### Poisson's ratio, density, formation energy and bulk modulus of selected crystals that contain lanthanum

For 16 crystals that contain lanthanum we give the Poisson's ratio, density, formation energy and bulk modulus. All values were computed with PBE using Quantum ESPRESSO.

| crystal | structure | Poisson's ratio | density (g/cm³) | formation energy (eV/atom) | bulk modulus (GPa) |
|---|---|---|---|---|---|
| La2PN | P4/mmm | 0.243 | 5.7 | -1.180 | 86 |
| LaHg | CsCl type | 0.358 | 9.4 | -0.502 | 50 |
| NaLaAsI | P4/mmm | 0.258 | 4.8 | -1.266 | 38 |
| RbKLa2Te4 | C2/m | 0.260 | 4.7 | -1.499 | 24 |
| LaGaO3 | cubic perovskite | 0.261 | 7.1 | -2.579 | 177 |
| NaLaPI | P4/mmm | 0.257 | 4.4 | -1.242 | 41 |
| NaLaSbI | P4/mmm | 0.264 | 4.9 | -1.178 | 33 |
| LaIn3 | Cu3Au type | 0.263 | 7.3 | -0.490 | 50 |
| LaSn2Pb | P4/mmm | 0.298 | 8.4 | -0.527 | 52 |
| LaAlO3 | cubic perovskite | 0.228 | 6.4 | -3.274 | 193 |
| NaLaBiI | P4/mmm | 0.272 | 5.7 | -1.084 | 31 |
| LaSnPb2 | P4/mmm | 0.309 | 9.3 | -0.485 | 49 |
| LaTl3 | Cu3Au type | 0.307 | 10.6 | -0.341 | 45 |
| LaSc2AlN4 | P2/m | 0.266 | 5.0 | -1.244 | 159 |
| LaPb3 | Cu3Au type | 0.308 | 10.2 | -0.448 | 48 |
| La4P3S | Pm-3m | 0.250 | 5.2 | -1.787 | 76 |

The Poisson's ratio and the formation energy tend to rise together. LaGaO3 and La2PN go against this: LaGaO3 has the higher Poisson's ratio (0.261 against 0.243), yet its formation energy is lower (-2.579 eV/atom against -1.180 eV/atom). Of all the entries, LaHg has the highest Poisson's ratio, at 0.358. The lowest is that of LaAlO3, at 0.228.